### Computed minimum optical phonon frequency, elastic constant C33 and longitudinal speed of sound for crystals of space group R-3m

I calculated the minimum optical phonon frequency, elastic constant C33 and longitudinal speed of sound of 10 crystals of space group R-3m with MACE-MPA-0 in MACE and list the results in the table below.

| crystal | min. optical phonon at Γ (cm⁻¹) | C33 (GPa) | longitudinal speed of sound (km/s) |
|---|---|---|---|
| ZnCoTe2 | 59.27 | 80.2 | 3.548 |
| HoScSb2 | 99.86 | 100.2 | 4.109 |
| CdCN2 | 152.85 | 237.0 | 5.118 |
| TaVSi2 | 149.16 | 150.3 | 5.120 |
| Mn4C3O | 60.35 | 201.8 | 5.477 |
| Al4NiRu | 86.00 | 188.7 | 6.001 |
| Mg2SeS | 118.67 | 130.8 | 6.116 |
| Ni3IrSi8 | 53.72 | 253.7 | 6.133 |
| Hf3NbC4 | 99.39 | 550.0 | 6.966 |
| Zr4HfCN4 | 79.94 | 431.9 | 7.455 |

As a rule, though not without exceptions, the crystals with a higher elastic constant C33 are also those whose longitudinal speed of sound is higher. An exception: CdCN2 has a higher elastic constant C33 than Mg2SeS (237.0 GPa against 130.8 GPa), yet its longitudinal speed of sound of 5.118 km/s is lower than the 6.116 km/s of Mg2SeS.